## Properties of point defects in crystals that contain gallium: distance to the site's neighbours, change in volume per atom and maximum gap near the Fermi level

In the following table, 11 point defects in crystals that contain gallium are compared by their distance to the site's neighbours, change in volume per atom and maximum gap near the Fermi level, as calculated with PBEsol in the unnamed plane-wave code.

```
crystal,crystal structure,defect,mean distance to neighbours (Å),change in volume (%),max. gap near the Fermi level (eV)
Zn3Ga2Se6,R3,"In-doped, cell of 33 atoms",2.60,1.7,0.98
GaN,wurtzite,4.17% Re,2.01,0.8,1.98
Al6GaP7,Cm,"Ti-doped, cell of 42 atoms",2.41,0.4,1.19
Ga2AsP,P-4m2,6.25% Ge,2.44,0.9,0.72
ZnGaNO,Pca2_1,"Ti-doped, cell of 32 atoms",1.91,1.3,1.54
LuGaO3,P6_3cm,"Sn-doped, cell of 30 atoms",2.25,0.5,2.10
GaAl3As4,Amm2,"Sn-doped, cell of 64 atoms",2.62,0.8,0.88
ScGa2InO6,P-3m1,"Ge-doped, cell of 30 atoms",1.88,1.0,1.87
Al2Ga2InAs5,R3m,"Ge-doped, cell of 40 atoms",2.45,0.1,0.39
Al2GaInN4,P-42m,"Zn-doped, +1% biaxial strain in the (001) plane, cell of 32 atoms",2.04,0.5,1.73
Al2GaAs2P,Cm,"Te-doped, cell of 36 atoms",2.68,1.9,1.32
```

As a rule, though with some exceptions, the maximum gap near the Fermi level is smaller for crystals whose distance to the site's neighbours is larger. Against this tendency, the maximum gap near the Fermi level of Te-doped Al2GaAs2P is larger than that of Ga2AsP with 6.25% Ge, 1.32 eV as opposed to 0.72 eV, even though Te-doped Al2GaAs2P has the larger distance to the site's neighbours of the two (2.68 Å as opposed to 2.44 Å). In the case of Sn-doped LuGaO3 and Ti-doped ZnGaNO, too, the expected relation does not hold. The distance to the site's neighbours of Sn-doped LuGaO3 is larger (2.25 Å versus 1.91 Å for Ti-doped ZnGaNO), but the maximum gap near the Fermi level of Sn-doped LuGaO3 is larger (2.10 eV versus 1.54 eV).